Here we turn to 12 crystals of space group Pm that contain silicon. Their mean nearest-neighbour distance, lattice parameter b and lattice parameter c, as listed in the table, come from calculations with LAK performed in VASP. It should be kept in mind that calculations like these cannot tell whether all of the crystals can be made. Several exist only on paper.

```json
[
  {"crystal": "NbPt4MoSi6", "mean nearest-neighbour distance (Å)": 2.453, "b (Å)": 3.538, "c (Å)": 9.3712},
  {"crystal": "CoNi2Si2Ge", "mean nearest-neighbour distance (Å)": 2.354, "b (Å)": 3.246, "c (Å)": 9.3379},
  {"crystal": "Zr3TaSi2Ge2", "mean nearest-neighbour distance (Å)": 2.638, "b (Å)": 3.870, "c (Å)": 6.9851},
  {"crystal": "HfTi2Ni2Si3", "mean nearest-neighbour distance (Å)": 2.406, "b (Å)": 3.690, "c (Å)": 6.9196},
  {"crystal": "Si7Sn", "mean nearest-neighbour distance (Å)": 2.390, "b (Å)": 3.946, "c (Å)": 6.8627},
  {"crystal": "Hf2Ni2Si3Ge", "mean nearest-neighbour distance (Å)": 2.459, "b (Å)": 3.037, "c (Å)": 6.7732},
  {"crystal": "Si7Ge", "mean nearest-neighbour distance (Å)": 2.367, "b (Å)": 3.871, "c (Å)": 6.7060},
  {"crystal": "TiTaSiGe", "mean nearest-neighbour distance (Å)": 2.548, "b (Å)": 3.781, "c (Å)": 6.6056},
  {"crystal": "CoPd3Si3Ge", "mean nearest-neighbour distance (Å)": 2.407, "b (Å)": 3.357, "c (Å)": 6.2337},
  {"crystal": "PdPtIr2Si4", "mean nearest-neighbour distance (Å)": 2.412, "b (Å)": 3.531, "c (Å)": 6.1261},
  {"crystal": "Pd2PtIrSi4", "mean nearest-neighbour distance (Å)": 2.432, "b (Å)": 3.520, "c (Å)": 6.1232},
  {"crystal": "NiPtIr2Si4", "mean nearest-neighbour distance (Å)": 2.386, "b (Å)": 3.471, "c (Å)": 6.0369}
]
```

Across these crystals, lattice parameter b and lattice parameter c appear to vary independently of one another. A mean lattice parameter c of 6.0954 Å holds for the 3 crystals that contain iridium, and one of 7.3106 Å for all other entries.